# Crystals of space group P-42m and their calculated density, formation energy, mean nearest-neighbour distance and band gap

All density, formation energy, mean nearest-neighbour distance and band gap values for the 12 crystals of space group P-42m below were calculated in the unnamed code at the PBE level.

```
crystal	density (g/cm³)	formation energy (eV/atom)	mean nearest-neighbour distance (Å)	band gap (eV)
Al2HgS4	3.9	-0.818	2.3311	1.452
LiCuS	3.9	-0.716	2.4150	0.639
MgZn2As2P4	3.7	0.016	2.4931	0.000
ZnCd2Sb2P4	4.7	0.166	2.6099	0.000
Li6WSiSe8	3.0	-0.837	2.4143	0.000
Li6WSiS8	1.9	-0.990	2.2790	0.000
GeSnPb14	7.6	0.244	2.9644	0.000
Ga4SbAs2P	4.9	-0.285	2.4770	0.000
Al5Ga3Au4	8.3	-0.351	2.6270	0.000
Al5Au4Sn3	8.3	-0.279	2.6886	0.000
TaSiGe4Pb2	6.8	0.470	2.5431	0.000
Li6WSiTe8	3.6	-0.497	2.6338	0.000
```

In general, a larger mean nearest-neighbour distance goes along with a higher formation energy in this set. This is not without exceptions. Al5Au4Sn3, whose mean nearest-neighbour distance of 2.6886 Å is larger than that of TaSiGe4Pb2 (2.5431 Å), has a formation energy of −0.279 eV/atom, which is lower than the 0.470 eV/atom of TaSiGe4Pb2. The mean nearest-neighbour distance increases step by step along the series Li6WSiS8 2.2790 Å, Li6WSiSe8 2.4143 Å, Li6WSiTe8 2.6338 Å.